Calculations with r2SCAN+rVV10 in the unnamed plane-wave code gave the surface energy, ionisation energy and electron affinity of 6 films that contain sodium. The table shows the results.

| crystal | crystal structure | film | surface energy (J/m²) | ionisation energy (eV) | electron affinity (eV) |
|---|---|---|---|---|---|
| Na3LiAgBr2Cl3(100) | Imm2 | 7.9 Å | 0.42 | 5.8 | 2.901 |
| NaMgF3(001) | Pnma | 8.0 Å | 0.89 | 8.4 | 1.706 |
| NaBiO3(11-20) | R-3 | 5.6 Å | 0.94 | 6.9 | 5.446 |
| NaGe2N3(110) | Cmc2_1 | 15.1 Å | 1.42 | 4.9 | 2.243 |
| Na2GaCoO4(010) | C2/m | 4.4 Å | 1.98 | 3.6 | 3.594 |
| NaCoO2(11-20) | R-3m | 8.7 Å | 2.27 | 3.7 | 3.184 |

The ionisation energy is highest for NaMgF3(001), at 8.4 eV. It is lowest for Na2GaCoO4(010), at 3.6 eV. The surface energy tends to fall as the ionisation energy rises. When the ionisation energy is higher, the surface energy is mostly lower. An exception is NaMgF3(001). Its ionisation energy of 8.4 eV is higher than the 5.8 eV of Na3LiAgBr2Cl3(100). Its surface energy of 0.89 J/m² is higher than the 0.42 J/m² of Na3LiAgBr2Cl3(100). Among these crystals, 3 contain oxygen. Their mean ionisation energy is 4.7 eV. For the rest it is 6.4 eV.